The table lists the maximum atomic spin moment and substitution energy of 9 point defects in crystals that contain oxygen, calculated with PBE in SIESTA.

| crystal | crystal structure | defect | max. spin moment of an atom (μB) | substitution energy (eV) |
|---|---|---|---|---|
| ZrFe2PbO6 | R3 | Ba-doped, cell of 40 atoms | 3.76 | -4.02 |
| SrFeCO2 | P4/mmm | Cr-doped, cell of 30 atoms | 2.35 | -1.41 |
| HfV2MoO8 | Cmmm | Nb-doped, cell of 24 atoms | 1.58 | -0.93 |
| VO | R-3m | Cr-doped, cell of 32 atoms | 3.26 | 1.05 |
| K2BiSbO6 | R3 | Ge-doped, cell of 40 atoms | 0.16 | 1.33 |
| TiV3O8 | Cmmm | Cl-doped, cell of 24 atoms | 1.28 | 2.34 |
| GaInO3 | Cm | Hg-doped, cell of 30 atoms | 0.15 | 4.48 |
| CsHSO4 | P2_1/c | P-doped, cell of 28 atoms | 0.81 | 4.76 |
| Sr2HfRuO6 | C2/m | Ag-doped, cell of 40 atoms | 1.48 | 6.08 |

A higher substitution energy is, for most entries, accompanied by a smaller maximum atomic spin moment. The trend does not hold for Ag-doped Sr2HfRuO6 and Ge-doped K2BiSbO6. Although the substitution energy of Ag-doped Sr2HfRuO6, 6.08 eV, is higher than that of Ge-doped K2BiSbO6, 1.33 eV, the maximum atomic spin moment of Ag-doped Sr2HfRuO6 (1.48 μB) is larger than that of Ge-doped K2BiSbO6 (0.16 μB). Among these crystals, Ba-doped ZrFe2PbO6 has the largest maximum atomic spin moment (3.76 μB) and Hg-doped GaInO3 the smallest maximum atomic spin moment (0.15 μB).

All defects considered are neutral. Their energies are given for exchange of atoms with the pure elements.